Films with (001) faces that contain niobium, with calculated mean nearest-neighbour distance, work function and density of states near the Fermi level

This table holds calculated mean nearest-neighbour distance, work function and density of states near the Fermi level for 11 films with (001) faces that contain niobium. The method was PBEsol, and the program VASP.

| crystal | crystal structure | film | mean nearest-neighbour distance (Å) | work function (eV) | DOS within 0.2 eV of the Fermi level (states/eV per atom) |
|---|---|---|---|---|---|
| ZrNb(001) | P2_1/m | 5.7 Å | 2.730 | 3.379 | 1.67 |
| NbWMo(001) | – | 10 Å, Mo at the surface | 2.699 | 3.954 | 1.56 |
| Nb(001) | bcc | 14.7 Å | 2.779 | 3.698 | 1.16 |
| NbCr2B3(001) | – | 9 Å, Nb at the surface | 1.951 | 3.817 | 0.68 |
| NbWMo2(001) | – | 10 Å, Nb at the surface | 2.644 | 3.708 | 0.68 |
| NbWSi(001) | – | 10 Å, Si at the surface | 2.611 | 4.621 | 0.67 |
| Ti2Ta2Nb2C3(001) | C2/m | 21.7 Å | 2.123 | 4.533 | 0.60 |
| TaNbMoSi6(001) | – | 13 Å, Mo at the surface | 2.530 | 4.455 | 0.48 |
| NbWMoSi6(001) | – | 10 Å, Nb at the surface | 2.586 | 4.759 | 0.45 |
| Nb2Ru3O10(001) | – | 8 Å, Nb at the surface | 1.876 | 5.242 | 0.39 |
| MgNb2O5(001) | Cmcm | 14.7 Å | 1.935 | 4.356 | 0.28 |

As a tendency, the crystals whose mean nearest-neighbour distance is larger also show a higher density of states near the Fermi level. Against the tendency, NbWMoSi6(001) shows a larger mean nearest-neighbour distance than NbCr2B3(001) (2.586 Å against 1.951 Å) together with a lower density of states near the Fermi level (0.45 states/eV per atom against 0.68 states/eV per atom). The largest mean nearest-neighbour distance in the table is that of Nb(001), at 2.779 Å, and the smallest is that of Nb2Ru3O10(001), at 1.876 Å.